Aluminium vacancies and their calculated defect formation energy, maximum shift of a host atom and outward shift of the neighbours

For 11 aluminium vacancies, the defect formation energy, maximum shift of a host atom and outward shift of the neighbours given in the table were obtained from PET-OMAD-S calculations performed with UPET 0.3.1.

```
crystal      crystal structure                                                                                          defect  defect formation energy (eV)  max. shift of a host atom (Å)  mean outward shift of neighbours (Å)
Ti3Al3Si2C4               P3m1                                                      Al vacancy (site 2 of 3), cell of 47 atoms                          4.14                          0.153                                  0.04
ZrAl2                 P6_3/mmc                                                      Al vacancy (site 2 of 2), cell of 35 atoms                          1.84                          0.149                                 -0.14
Al3Cu2                    Immm                                            Al vacancy (next to 7 Al and 5 Cu), cell of 34 atoms                          0.45                          0.275                                 -0.06
AlInSbAs                  Pmm2                                                                    Al vacancy, cell of 31 atoms                          2.33                          0.518                                 -0.37
AlTc2                   I4/mmm                                                                    Al vacancy, cell of 26 atoms                          3.30                          0.051                                 -0.01
Al2SbAs                    R3m  Al vacancy (next to 3 As and 1 Sb), +1.5% biaxial strain in the (0001) plane, cell of 51 atoms                          2.86                          0.659                                 -0.22
Ti2AlN                    Cmcm                         Al vacancy, −0.5% biaxial strain in the (10-10) plane, cell of 31 atoms                          2.77                          0.048                                 -0.01
Ti3AlC                   Pm-3m                                                                    Al vacancy, cell of 34 atoms                          3.21                          0.025                                  0.01
Zr2AlN                P6_3/mmc                                                                    Al vacancy, cell of 31 atoms                          2.69                          0.065                                 -0.01
Zr2Al                   I4/mcm                           Al vacancy, −0.8% biaxial strain in the (001) plane, cell of 23 atoms                          1.17                          0.071                                 -0.04
Al2GaP3                   C222                                                      Al vacancy (site 3 of 3), cell of 23 atoms                          4.76                          0.116                                 -0.09
```

The outward shift of the neighbours tends to decrease as the maximum shift of a host atom increases, so that crystals whose maximum shift of a host atom is larger mostly show a smaller outward shift of the neighbours. Not all pairs follow the trend. For the Al vacancy in Ti3Al3Si2C4, the maximum shift of a host atom is larger than for the Al vacancy in AlTc2 (0.153 Å against 0.051 Å), while the outward shift of the neighbours of the Al vacancy in Ti3Al3Si2C4 (0.04 Å) is larger than that of the Al vacancy in AlTc2 (-0.01 Å). Among the crystals in the table, the Al vacancy in Al2SbAs has the largest maximum shift of a host atom (0.659 Å), whereas the Al vacancy in Ti3AlC has the smallest (0.025 Å).